The table lists the minimum direct gaps of 7 crystals that contain hydrogen, calculated with LDA (VWN) in FLEUR MaX-R8.1. Structural relaxation had been carried out beforehand with PBEsol. Unlike the other columns, the mean atomic mass comes directly from the formula.

\begin{tabular}{lrrr}
\hline
crystal & structure & minimum direct gap (eV) & mean atomic mass (u) \\
\hline
KH & rock salt & 3.1 & 20 \\
LiSrH3 & cubic perovskite & 2.6 & 20 \\
MgH2 & Pnma & 3.1 & 9 \\
CsH & rock salt & 1.9 & 67 \\
Mg2OsH6 & Fm-3m & 3.2 & 27 \\
MgH2 & rutile & 4.3 & 9 \\
LaH2F & P4/mmm & 1.9 & 40 \\
\hline
\end{tabular}

For the 3 crystals that contain magnesium, the mean minimum direct gap is 3.5 eV. The remaining crystals give 2.4 eV. Crystals with a larger minimum direct gap mostly have a lower mean atomic mass. Mg2OsH6 and KH go against this: Mg2OsH6 has the larger minimum direct gap (3.2 eV against 3.1 eV), yet its mean atomic mass is higher (27 u against 20 u).